This table gives the mean nearest-neighbour distance, density of states near the Fermi level and density for 7 crystals that contain palladium. The values come from calculations with WC, done in SIESTA 5.4.2.

| crystal | structure | mean nearest-neighbour distance (Å) | DOS within 0.2 eV of the Fermi level (states/eV per atom) | density (g/cm³) |
|---|---|---|---|---|
| InCd2Pd | F-43m | 2.893 | 0.24 | 9.938 |
| ZnAl4Ag2Pd | Amm2 | 2.639 | 0.24 | 6.561 |
| CuAgPdSb | F-43m | 2.788 | 0.28 | 9.948 |
| AuPdSn8 | C222 | 2.816 | 0.40 | 8.424 |
| In2NiAuPd2 | P3m1 | 2.694 | 0.44 | 11.940 |
| Ag2AuPd3 | Amm2 | 2.790 | 0.49 | 12.838 |
| Ni2PdSn | F-43m | 2.621 | 0.66 | 10.264 |

The density is highest for Ag2AuPd3, with 12.838 g/cm³. It is lowest for ZnAl4Ag2Pd, with 6.561 g/cm³. The table shows a link between the two properties. A higher density of states near the Fermi level mostly comes with a higher density. The tendency fails for AuPdSn8 and InCd2Pd. Of the two, AuPdSn8 has the higher density of states near the Fermi level, with 0.40 states/eV per atom against 0.24 states/eV per atom. But the density of AuPdSn8 is lower: 8.424 g/cm³ against 9.938 g/cm³. The 3 crystals that contain gold have a mean density of 11.067 g/cm³. For the others, the mean is 9.178 g/cm³.